### Crystals that contain nickel: maximum atomic spin moment and density of states near the Fermi level

The following table brings together 18 crystals that contain nickel, with maximum atomic spin moment and density of states near the Fermi level for each, as calculated with PW91 in the program GPAW 26.7.0. These calculations started from structures already relaxed with PBE. It is worth keeping in mind that such calculations do not reveal whether every one of these crystals can be synthesised. Some are known only as theoretical structures.

| crystal | max. spin moment of an atom (μB) | DOS within 0.2 eV of the Fermi level (states/eV per atom) |
|---|---|---|
| LiNiO2 (R-3m) | 0.80 | 0.61 |
| FeNi (P4/mmm) | 2.61 | 0.64 |
| CdNiS2 (R3m) | 0.78 | 0.71 |
| AlCoNiIr (F-43m) | 1.30 | 0.77 |
| MnFeNiCu (Pmmm) | 2.95 | 0.95 |
| NiCu2Pt (P3m1) | 0.51 | 0.98 |
| NiAg2Pt (P3m1) | 0.70 | 1.00 |
| Fe2NiPt (P3m1) | 2.76 | 1.01 |
| FeCo3Ni3Pt (P4mm) | 2.76 | 1.04 |
| Fe4Co3Ni (P4/mmm) | 2.76 | 1.04 |
| MnFeNiPd (Pmmm) | 3.36 | 1.06 |
| MnCoNi3Pt3 (P-4m2) | 3.54 | 1.08 |
| Co2NiPdPt2 (C2/m) | 1.93 | 1.09 |
| MnCoNi3Pd3 (P-4m2) | 3.71 | 1.10 |
| ZrNi5 (F-43m) | 0.27 | 1.16 |
| CoNiPd (P3m1) | 1.87 | 1.25 |
| AlCoNiCu (F-43m) | 0.88 | 1.26 |
| InCoNi (P6_3/mmc) | 0.79 | 1.26 |

Close as LiNiO2 and InCoNi are in maximum atomic spin moment (0.80 μB and 0.79 μB), they stand well apart in density of states near the Fermi level: 0.61 states/eV per atom for LiNiO2, 1.26 states/eV per atom for InCoNi. In this set of crystals, the density of states near the Fermi level does not appear to depend in any clear way on the maximum atomic spin moment.